**The change in volume per atom and distance to the site's neighbours of bismuth-doped crystals**

Here we collect calculated values of the change in volume per atom and distance to the site's neighbours for 10 bismuth-doped crystals. Every value comes from PBEsol calculations run in VASP.

```
crystal    crystal structure                      defect  change in volume (%)  mean distance to neighbours (Å)
MgAlInO4                 R3m  Bi-doped, cell of 28 atoms                   6.1                           2.2283
Sb                      R-3m  Bi-doped, cell of 32 atoms                   0.6                           3.1536
Zn3CdSeS3                R3m  Bi-doped, cell of 32 atoms                   1.9                           2.7707
Pd3Sn             Cu3Au type  Bi-doped, cell of 32 atoms                   0.7                           2.8510
Si3Ge3N8                  C2  Bi-doped, cell of 28 atoms                   6.1                           2.1689
BeCd2Te3                P3m1  Bi-doped, cell of 24 atoms                  -0.2                           2.6583
SiGe4Sn3                  Cm  Bi-doped, cell of 32 atoms                   1.0                           2.7910
Si5Sn                  I-4m2  Bi-doped, cell of 30 atoms                   0.4                           2.6542
OsSe2                   Pa-3  Bi-doped, cell of 24 atoms                   2.6                           2.6235
YAl2Ru3               P6/mmm  Bi-doped, cell of 36 atoms                   2.0                           2.6249
```

The change in volume per atom and the distance to the site's neighbours tend to move in opposite directions: a larger change in volume per atom mostly goes with a smaller distance to the site's neighbours. The trend does not hold for Bi-doped Pd3Sn and Bi-doped BeCd2Te3. Although the change in volume per atom of Bi-doped Pd3Sn is larger (0.7 % against -0.2 %), its distance to the site's neighbours of 2.8510 Å is larger than the 2.6583 Å of Bi-doped BeCd2Te3. The 3 crystals that contain tin have a mean change in volume per atom of 0.7 %, the others a mean of 2.7 %.